Results for films with (0001) faces: maximum atomic spin moment and density of states near the Fermi level

Here are the maximum atomic spin moment and density of states near the Fermi level of 6 films with (0001) faces. None of these values is taken from experiment: each comes from my own PBE calculation in FLEUR MaX-R8.1. I took the crystal structures from earlier relaxations with PBEsol.

\begin{tabular}{lrrrr}
\hline
crystal & crystal structure & film & max. spin moment of an atom (μB) & DOS within 0.2 eV of the Fermi level (states/eV per atom) \\
\hline
Mn3Sn(0001) & – & 8 Å, Mn at the surface & 2.6 & 1.058 \\
Mn3Ni3Sn2(0001) & – & 8 Å, Ni at the surface & 2.6 & 0.778 \\
Mn3Fe3Sn2(0001) & – & 8 Å, Fe at the surface & 2.1 & 0.923 \\
Co2Cu5(0001) & – & 14 Å, Co at the surface & 1.8 & 0.730 \\
Co(0001) & hcp & 13.9 Å & 1.8 & 0.840 \\
Ni(0001) & hcp & 10.0 Å & 0.7 & 1.943 \\
\hline
\end{tabular}

I looked for a connection between the maximum atomic spin moment and the density of states near the Fermi level but see none that is clear. The mean maximum atomic spin moment is 2.4 μB among the 3 crystals that contain tin and 1.4 μB among the others.